In the table that follows, 17 crystals that contain tantalum are listed together with their mean nearest-neighbour distance, formation energy and density, as calculated with r2SCAN in GPAW 26.7.0. The mean atomic mass given in the table is not a result of the calculations but follows directly from the formula.

<table>
<tr><th>crystal</th><th>structure</th><th>mean nearest-neighbour distance (Å)</th><th>mean atomic mass (u)</th><th>formation energy (eV/atom)</th><th>density (g/cm³)</th></tr>
<tr><td>TaRu</td><td>CsCl type</td><td>2.74</td><td>141.0</td><td>-0.30</td><td>14.81</td></tr>
<tr><td>Ta3Sb</td><td>Pm-3n</td><td>2.72</td><td>166.2</td><td>-0.16</td><td>15.04</td></tr>
<tr><td>HfTaSi</td><td>Ima2</td><td>2.66</td><td>129.2</td><td>-0.68</td><td>12.46</td></tr>
<tr><td>Ti2TaNbCu2Ru2</td><td>Pmm2</td><td>2.65</td><td>87.4</td><td>-0.27</td><td>9.71</td></tr>
<tr><td>TaWSi3Ge</td><td>Cm</td><td>2.64</td><td>86.9</td><td>-0.25</td><td>10.03</td></tr>
<tr><td>TaW2Mo</td><td>Ama2</td><td>2.63</td><td>161.1</td><td>0.11</td><td>16.06</td></tr>
<tr><td>TaAsP</td><td>C2/m</td><td>2.54</td><td>95.6</td><td>-0.64</td><td>9.28</td></tr>
<tr><td>TiTaMoSi6</td><td>P2</td><td>2.54</td><td>54.8</td><td>-0.47</td><td>6.52</td></tr>
<tr><td>TaWSi2</td><td>R-3m</td><td>2.52</td><td>105.2</td><td>0.30</td><td>10.73</td></tr>
<tr><td>TaCu3S4</td><td>P-43m</td><td>2.33</td><td>62.5</td><td>-0.74</td><td>4.96</td></tr>
<tr><td>HfTaNb2C4</td><td>Cmmm</td><td>2.24</td><td>74.2</td><td>-0.84</td><td>10.72</td></tr>
<tr><td>TaNb4VC2N4</td><td>Cm</td><td>2.20</td><td>57.0</td><td>-0.97</td><td>8.86</td></tr>
<tr><td>Ca2TaBiO6</td><td>Fm-3m</td><td>2.20</td><td>56.6</td><td>-2.46</td><td>6.24</td></tr>
<tr><td>TaNbVC3</td><td>P-3m1</td><td>2.18</td><td>60.1</td><td>-0.64</td><td>9.53</td></tr>
<tr><td>TaBe12</td><td>I4/mmm</td><td>2.17</td><td>22.2</td><td>-0.15</td><td>4.24</td></tr>
<tr><td>TaVWN3</td><td>Amm2</td><td>2.15</td><td>76.3</td><td>-0.94</td><td>12.81</td></tr>
<tr><td>TaVC2</td><td>P-6</td><td>2.08</td><td>64.0</td><td>-0.08</td><td>9.87</td></tr>
</table>

The mean nearest-neighbour distance ranges from 2.08 Å for TaVC2 to 2.74 Å for TaRu. Crystals with a larger mean nearest-neighbour distance tend to have a higher mean atomic mass as well.

Comparison of TiTaMoSi6 with TaVWN3 shows a departure from this pattern. The mean nearest-neighbour distance of TiTaMoSi6 is larger (2.54 Å compared with 2.15 Å), whereas its mean atomic mass is lower (54.8 u compared with 76.3 u). Ca2TaBiO6 and TaVC2 constitute a further case in which the tendency is not obeyed. Despite the larger mean nearest-neighbour distance of Ca2TaBiO6 (2.20 Å, as against 2.08 Å), the mean atomic mass calculated for Ca2TaBiO6, 56.6 u, is lower than the 64.0 u of TaVC2. For Ti2TaNbCu2Ru2 and TaW2Mo the mean nearest-neighbour distance is practically the same, 2.65 Å against 2.63 Å. The mean atomic mass, however, is 87.4 u in the one case and 161.1 u in the other.